For 11 crystals that contain barium, the minimum optical phonon frequency, band gap and formation energy were obtained from PBEsol calculations carried out in the unnamed code, and the results are compiled below.

| crystal | structure | min. optical phonon at Γ (cm⁻¹) | band gap (eV) | formation energy (eV/atom) |
|---|---|---|---|---|
| BaSn3 | Cu3Au type | -56.9 | 0.00 | -0.47 |
| BaMgAgGe2 | I-4m2 | 72.1 | 0.00 | -0.47 |
| Ba3LaBi2 | Immm | 35.3 | 0.00 | -0.77 |
| BaZn3O4 | Cmmm | -85.1 | 0.27 | -1.54 |
| Ba2Ca3As2O2 | I4/mmm | 48.5 | 1.10 | -1.83 |
| BaMoO4 | I4_1/a | 74.8 | 4.05 | -2.60 |
| Ba2LaSbO6 | Fm-3m | -123.2 | 4.17 | -2.67 |
| Ba2Al3FeO8 | P3 | -26.9 | 1.73 | -2.73 |
| BaSc2ZrO6 | P4/mmm | -292.4 | 1.34 | -2.98 |
| BaCaZr2O6 | Fm-3m | -194.6 | 3.23 | -3.28 |
| Ba2ClF3 | R3m | 49.2 | 5.94 | -3.54 |

In most cases, the formation energy is lower where the band gap is larger. One counterexample is found in BaMoO4, whose band gap is larger than that of BaSc2ZrO6 (4.05 eV against 1.34 eV) while its formation energy is higher (-2.60 eV/atom against -2.98 eV/atom). A mean formation energy of -2.52 eV/atom is found for the 7 crystals that contain oxygen, and of -1.31 eV/atom for the others. The occurrence of negative values among the tabulated phonon frequencies corresponds to imaginary modes, from which it is concluded that the structure is not stable in this form.